### Crystals that contain sulfur compared by formation energy and band gap

For 8 crystals that contain sulfur, the formation energy and band gap were calculated with r2SCAN in GPAW, and the results are collected below. The column with the mean atomic mass comes from the formula of each crystal, not from the calculations.

| crystal | structure | mean atomic mass (u) | formation energy (eV/atom) | band gap (eV) |
|---|---|---|---|---|
| GeS | zinc blende | 52 | 0.142 | 0.00 |
| PtSnSeS3 | Ima2 | 81 | -0.484 | 0.68 |
| Pb4TeSeS2 | Pmmm | 137 | -0.585 | 0.38 |
| PbS | P6_3mc | 120 | -0.628 | 0.71 |
| ScCuTeS | Pmm2 | 67 | -1.116 | 0.00 |
| TiCrCuS4 | Imma | 42 | -1.177 | 0.00 |
| Na2Li2SeS | R3m | 28 | -1.302 | 3.26 |
| ZrTi7S8 | P-6m2 | 43 | -1.686 | 0.00 |

The band gap does not follow the mean atomic mass in any clear way here. The 3 crystals that contain selenium have a mean band gap of 1.44 eV, against 0.14 eV for the others.